The elastic constant C12 and effective hole mass shown here were calculated for 9 crystals that contain phosphorus with Quantum ESPRESSO at the PBEsol level.

```
crystal     structure  C12 (GPa)  hole mass (mₑ)
NaSrP          P4/nmm          1            0.18
SrPH              R3m         28            0.30
GaB2P3          I-4m2         34            0.25
MgZn2P2         P-3m1         58            0.28
AlP          wurtzite         61            0.43
Al6P5N           P31m         70            0.43
Al4P3N          P-43m         79            0.40
BP        zinc blende         81            0.28
TaRuP    half-Heusler        190            0.63
```

A higher elastic constant C12 tends to come with a larger effective hole mass. BP and AlP go against this. BP has the higher elastic constant C12 (81 GPa against 61 GPa), yet its effective hole mass, 0.28 mₑ, is smaller than that of AlP, 0.43 mₑ.